Crystals of space group P6_3/mmc that contain tellurium: lattice parameter a and density

We calculated the lattice parameter a and density of 12 crystals of space group P6_3/mmc that contain tellurium. The method was LDA. The program was SIESTA 5.4.2. The results are collected in the table below.

```
crystal	a (Å)	density (g/cm³)
HfTe2	3.8315	8.42
TaTe2	3.6366	9.59
WTe2	3.5003	10.01
GaTe	4.0484	5.60
Cr2SbTe2	3.8393	7.10
NaLiTe2	4.6933	4.49
Ni2SbTe2	3.8651	8.22
VTe2	3.5338	7.09
MoTe2	3.4968	7.98
ZnTe	4.5272	5.85
NbTe2	3.6335	7.71
PbTe	5.4069	6.79
```

The lattice parameter a and the density tend to move in opposite directions. Where the lattice parameter a is larger, the density is usually lower. A few crystals may not follow this. The trend has exceptions, and Ni2SbTe2 and VTe2 are one example. Ni2SbTe2 has a larger lattice parameter a than VTe2 (3.8651 Å versus 3.5338 Å). Still, the density of Ni2SbTe2 is higher (8.22 g/cm³ versus 7.09 g/cm³). Follow the density along VTe2 7.09 g/cm³, NbTe2 7.71 g/cm³, TaTe2 9.59 g/cm³. It increases each time the changing element moves one row down its group.